Here are calculated values for 8 point defects in crystals that contain tin, covering distance to the site's neighbours and change in volume per atom, obtained with LDA using ABINIT.

```
crystal    crystal structure                                              defect  mean distance to neighbours (Å)  change in volume (%)
Ba2TiSnO6              Fm-3m                                             16.7% P                           2.3982                13.214
ZrSnS4                  P3m1                                              25% Sb                           3.0259                 4.571
GeSn5N8                F-43m                                              20% Sb                           2.0789                 2.381
SiSn                   P-6m2                                              25% Pb                           2.6755                 2.207
SnC                   P6_3mc                                               25% N                           2.1665                 0.944
GeSn             zinc blende                                              25% In                           2.5971                −0.416
ZrSnSe3S                P3m1  16.7% Sb, +2.4% biaxial strain in the (0001) plane                           3.0137                −0.515
TiSnS4                 P-3m1                                              25% As                           2.6143                −1.636
```

In this table the distance to the site's neighbours and the change in volume per atom show no clear relation to each other. Ba2TiSnO6 with 16.7% P has the largest change in volume per atom in the table at 13.214 %, while TiSnS4 with 25% As has the smallest at −1.636 %.